For 12 crystals that contain beryllium, the entropy at 298 K and density were calculated with PBEsol, using VASP. The results are collected in the table that follows.

| crystal | structure | entropy at 298 K (J/(K·mol of atoms)) | density (g/cm³) |
|---|---|---|---|
| ZnBe2Cu3 | P-3m1 | 28 | 7.19 |
| BeCd3Te4 | P-43m | 42 | 5.78 |
| Zn3BeTe4 | P-43m | 37 | 5.62 |
| Zn3BeSe4 | P-43m | 33 | 5.17 |
| Be2TeSe | I-42d | 24 | 4.81 |
| Be4Se3S | P-43m | 20 | 3.91 |
| Zn3BeS4 | P-43m | 26 | 3.87 |
| TiBeSi | P6_3/mmc | 17 | 3.80 |
| BeO | P4_2/mnm | 7 | 2.90 |
| BeS | zinc blende | 15 | 2.41 |
| BeCl2 | P3_121 | 27 | 2.16 |
| Be2B | antifluorite | 9 | 2.02 |

A higher density usually goes along with a higher entropy at 298 K, although the pattern is not strict. The tendency does not hold everywhere. For Be4Se3S, the density is 3.91 g/cm³, above the 2.16 g/cm³ of BeCl2, but the entropy at 298 K of Be4Se3S, 20 J/(K·mol of atoms), is lower than that of BeCl2, 27 J/(K·mol of atoms).

A further departure from the trend concerns ZnBe2Cu3 and Zn3BeTe4. Although the density of ZnBe2Cu3 is higher, at 7.19 g/cm³ compared with 5.62 g/cm³, its entropy at 298 K is lower, with 28 J/(K·mol of atoms) against 37 J/(K·mol of atoms) for Zn3BeTe4. The spread in entropy at 298 K is bounded by BeO, at 7 J/(K·mol of atoms), and BeCd3Te4, at 42 J/(K·mol of atoms).